### Calculated maximum shift of a host atom and density of states near the Fermi level for point defects in crystals that contain germanium

For 12 point defects in crystals that contain germanium, the maximum shift of a host atom and density of states near the Fermi level were computed at the GFN1-xTB level with tblite. The values are given in the table.

```
crystal     crystal structure                                             defect  max. shift of a host atom (Å)  DOS within 0.4 eV of the Fermi level (states/eV per atom)
Ge7C                    P-43m                        C vacancy, cell of 31 atoms                          0.115                                                       0.34
Ge9Sn                     R3m         Ge vacancy (site 5 of 9), cell of 29 atoms                          0.130                                                       0.30
Ge                      Pm-3m                   B interstitial, cell of 33 atoms                          0.137                                                       0.44
Si4Ge3Sn                 P3m1        Ge vacancy (next to 4 Ge), cell of 31 atoms                          0.143                                                       0.30
Si2GeC                  P-4m2                        C vacancy, cell of 31 atoms                          0.210                                                       0.27
Si3Ge3SnC                P3m1   C-on-Si antisite (site 1 of 3), cell of 32 atoms                          0.257                                                       0.18
Si6Ge5C                  P3m1         Si vacancy (site 6 of 6), cell of 35 atoms                          0.260                                                       0.23
Ge5C                    P-62m                        C vacancy, cell of 35 atoms                          0.437                                                       0.20
Si4Ge2SnC3               P3m1  Sn-on-Si antisite (site 3 of 4), cell of 30 atoms                          0.460                                                       0.15
Si3Ge4Sn                  R3m                       Sn vacancy, cell of 31 atoms                          0.505                                                       0.28
Si5Ge5SnC                  Pm   C-on-Ge antisite (site 1 of 5), cell of 24 atoms                          0.580                                                       0.29
SiGe4C5                    Cm          C vacancy (site 2 of 5), cell of 29 atoms                          0.700                                                       0.13
```

The density of states near the Fermi level tended to fall as the maximum shift of a host atom rose. One deviation concerned the C-on-Ge antisite in Si5Ge5SnC and the C-on-Si antisite in Si3Ge3SnC. Although the C-on-Ge antisite in Si5Ge5SnC had the larger maximum shift of a host atom, with 0.580 Å against 0.257 Å, its density of states near the Fermi level (0.29 states/eV per atom) was higher than that of the C-on-Si antisite in Si3Ge3SnC (0.18 states/eV per atom). The calculations placed the B interstitial in Ge at the top of the range in density of states near the Fermi level, with 0.44 states/eV per atom, and the C vacancy in SiGe4C5 at the bottom, with 0.13 states/eV per atom. The 8 crystals that contain carbon had a mean density of states near the Fermi level of 0.22 states/eV per atom, compared with 0.33 states/eV per atom for the others.